Computed distance to the site's neighbours and change in volume per atom of point defects in crystals that contain gallium

Listed below are 15 point defects in crystals that contain gallium. For each, the distance to the site's neighbours and change in volume per atom were obtained by calculation with PBE in GPAW 26.7.0.

| crystal | crystal structure | defect | mean distance to neighbours (Å) | change in volume (%) |
|---|---|---|---|---|
| Ga2CdSe4 | C2 | 25% Si, +1.5% biaxial strain in the (110) plane | 2.3874 | 0.4 |
| Al3Ga4As7 | Cm | Si-doped, cell of 28 atoms | 2.4492 | 0.5 |
| Ga3InAs4 | P-43m | 6.25% Si | 2.4680 | -0.5 |
| Ga3BiAs2 | Cm | 25% Ge | 2.4781 | -0.1 |
| Ga3Sb2As | P3m1 | Ge-doped, cell of 24 atoms | 2.5096 | -0.1 |
| GaSb | zinc blende | As-doped, cell of 32 atoms | 2.5459 | -1.3 |
| AlGaSbAs | Pmm2 | 25% Ti, −3% biaxial strain in the (001) plane | 2.5898 | 1.2 |
| LiGa4Ru | P4/mmm | Mn-doped, cell of 24 atoms | 2.5947 | -1.0 |
| Na2Ga2Se3 | C2/m | Cl-doped, cell of 28 atoms | 2.6151 | 1.4 |
| GaInAs2 | P-4m2 | Cd-doped, cell of 32 atoms | 2.6474 | 1.0 |
| AlGa4As5 | R3m | Sn-doped, cell of 30 atoms | 2.6730 | 2.6 |
| Al2Ga3As5 | R3m | Bi-doped, cell of 30 atoms | 2.6876 | 2.2 |
| Ga2BiSb | I-42d | Te-doped, cell of 32 atoms | 2.8252 | 0.5 |
| Ga3SbAs2 | P3m1 | 16.7% Pb | 2.8577 | 7.6 |
| AlGa | R-3m | Sn-doped, cell of 32 atoms | 3.0253 | 2.5 |

With respect to the distance to the site's neighbours, the extremes are Sn-doped AlGa at 3.0253 Å and Ga2CdSe4 with 25% Si at 2.3874 Å. A larger change in volume per atom goes, as a rule, with a larger distance to the site's neighbours.

A counterexample is provided by Si-doped Al3Ga4As7 and Mn-doped LiGa4Ru. The change in volume per atom is 0.5 % for Si-doped Al3Ga4As7 and -1.0 % for Mn-doped LiGa4Ru, so that of Si-doped Al3Ga4As7 is larger. The distance to the site's neighbours is 2.4492 Å for Si-doped Al3Ga4As7 and 2.5947 Å for Mn-doped LiGa4Ru, so that of Si-doped Al3Ga4As7 is smaller. The tendency is also violated by Ga2CdSe4 with 25% Si relative to As-doped GaSb. With 0.4 %, the change in volume per atom of Ga2CdSe4 with 25% Si is larger than the -1.3 % of As-doped GaSb, whereas the distance to the site's neighbours of Ga2CdSe4 with 25% Si is smaller, at 2.3874 Å against 2.5459 Å.